# Films that contain tungsten: mean nearest-neighbour distance and surface energy

This table lists the mean nearest-neighbour distance and surface energy of 9 films that contain tungsten, as calculated with r2SCAN+SOC in the unnamed plane-wave code.

| crystal | crystal structure | film | mean nearest-neighbour distance (Å) | surface energy (J/m²) |
|---|---|---|---|---|
| WB3(10-10) | R-3m | 7.5 Å | 1.817 | 3.69 |
| W3Mo(010) | Cmmm | 6.7 Å | 2.681 | 3.50 |
| Ta4W(100) | I4/m | 3.6 Å | 2.666 | 3.10 |
| Ta3WMo2(110) | P4/mmm | 9.0 Å | 2.729 | 2.95 |
| NbW(010) | Cmmm | 13.5 Å | 2.746 | 2.82 |
| Ta8W(100) | I4/mmm | 19.6 Å | 2.779 | 2.71 |
| Nb2W(001) | I4/mmm | 9.7 Å | 2.747 | 2.66 |
| Rh2WO6(001) | P4_2/mnm | 4.5 Å | 1.901 | 2.10 |
| WGe2(101) | I4/mmm | 6.1 Å | 2.640 | 1.63 |

The largest mean nearest-neighbour distance in the table belongs to Ta8W(100) (2.779 Å), the smallest to WB3(10-10) (1.817 Å). No clear relation between surface energy and mean nearest-neighbour distance can be seen in this table.